For 11 crystals of space group P2_1/m, the volume per atom, density and formation energy were determined by calculation. The method was r2SCAN and the code was GPAW.

| crystal | volume per atom (Å³) | density (g/cm³) | formation energy (eV/atom) |
|---|---|---|---|
| Hf2VC3 | 11.35 | 10.8 | -0.852 |
| PdPtSi2 | 15.03 | 9.9 | -0.596 |
| HfTiSe4 | 22.05 | 6.8 | -1.282 |
| TiTaSi4 | 14.57 | 6.5 | -0.402 |
| In6Se7 | 26.20 | 6.1 | -0.643 |
| NbMoS3 | 17.36 | 5.5 | -1.088 |
| Ge3C | 17.51 | 5.4 | 0.851 |
| Ti2AlCu | 15.20 | 5.1 | -0.221 |
| MgCuO2 | 9.90 | 5.0 | -1.729 |
| TiNbSi4 | 14.61 | 4.8 | -0.469 |
| NaHS | 16.87 | 1.8 | -0.827 |

Across the table, the volume per atom spans from 9.90 Å³ in MgCuO2 up to 26.20 Å³ in In6Se7. No clear relationship between the formation energy and the volume per atom emerges from this table.